# Calculated elastic constant C12 and Poisson's ratio for crystals of space group P3m1

Each row gives elastic constant C12 and Poisson's ratio for one of 10 crystals of space group P3m1. The numbers were calculated with PET-MAD-S 1.6+D3(BJ), using UPET 0.3.1.

| crystal | C12 (GPa) | Poisson's ratio |
|---|---|---|
| Ga3InTe4 | 20 | 0.228 |
| In2TeSe | 21 | 0.264 |
| ZrHf2Se3S3 | 22 | 0.216 |
| Ga3InSb4 | 32 | 0.264 |
| Ga2InSbAs2 | 33 | 0.273 |
| Sn4Se3S5 | 43 | 0.261 |
| YAgS2 | 45 | 0.381 |
| Al2InAsP2 | 47 | 0.275 |
| Mg3CdSeS3 | 49 | 0.354 |
| In2CS | 55 | 0.317 |

The highest Poisson's ratio in the table belongs to YAgS2, at 0.381. The lowest belongs to ZrHf2Se3S3, at 0.216. In this table, Poisson's ratio and elastic constant C12 tend to rise together. YAgS2 breaks the pattern when set beside In2CS. Its Poisson's ratio is higher (0.381 against 0.317). Its elastic constant C12, however, is lower (45 GPa against 55 GPa).